Basal-plane product of resistivity and mean free path, c-axis Drude plasma energy and density of states near the Fermi level of crystals of two elements

This section reports calculated values of the basal-plane product of resistivity and mean free path, c-axis Drude plasma energy and density of states near the Fermi level for 16 crystals of two elements. All calculations were carried out in the unnamed plane-wave code at the PBEsol level.

| crystal | structure | basal-plane product of resistivity and mean free path (×10⁻¹⁶ Ω m²) | c-axis Drude plasma energy (eV) | DOS within 0.2 eV of the Fermi level (states/eV per atom) |
|---|---|---|---|---|
| NbAs | WC type | 67.3 | 2.53 | 0.2 |
| Zr3In | I4/mmm | 10.2 | 2.94 | 0.9 |
| Pd2Mo | I4/mmm | 23.1 | 3.08 | 0.9 |
| Sc2O | I4_1/amd | 18.8 | 3.50 | 0.8 |
| TaNi2 | I4/mmm | 12.1 | 3.90 | 0.4 |
| In3Pt2 | P-3m1 | 15.7 | 4.11 | 0.2 |
| TiGa2 | I4/mmm | 10.3 | 4.25 | 0.5 |
| AgPt | P4/nmm | 6.5 | 4.26 | 0.9 |
| TaC | WC type | 6.0 | 4.65 | 0.8 |
| TaAl3 | P4/mmm | 9.7 | 4.75 | 0.4 |
| AuPt3 | I4/mmm | 6.4 | 5.66 | 1.4 |
| Ta2Mo | I4/mmm | 5.6 | 5.81 | 0.9 |
| TaAs2 | I4/mmm | 7.4 | 8.06 | 0.4 |
| AlCu3 | P4/mmm | 7.0 | 8.70 | 0.3 |
| TaP2 | P6/mmm | 6.0 | 9.79 | 0.6 |
| Al4Ag | I4/m | 8.0 | 10.29 | 0.4 |

- Among the entries, Al4Ag has the highest c-axis Drude plasma energy, at 10.29 eV, and NbAs has the lowest c-axis Drude plasma energy, at 2.53 eV.
- The data suggest an inverse link between c-axis Drude plasma energy and basal-plane product of resistivity and mean free path, in the sense that a smaller basal-plane product of resistivity and mean free path is mostly found together with a higher c-axis Drude plasma energy.
- Against this tendency, Al4Ag has a higher c-axis Drude plasma energy than TaC (10.29 eV and 4.65 eV) but a larger basal-plane product of resistivity and mean free path (8.0 ×10⁻¹⁶ Ω m² and 6.0 ×10⁻¹⁶ Ω m²).
- Another case of this kind concerns In3Pt2 and Zr3In. The c-axis Drude plasma energy of In3Pt2, at 4.11 eV, is higher than the 2.94 eV found for Zr3In. Nevertheless, its basal-plane product of resistivity and mean free path is larger, with 15.7 ×10⁻¹⁶ Ω m² compared with 10.2 ×10⁻¹⁶ Ω m².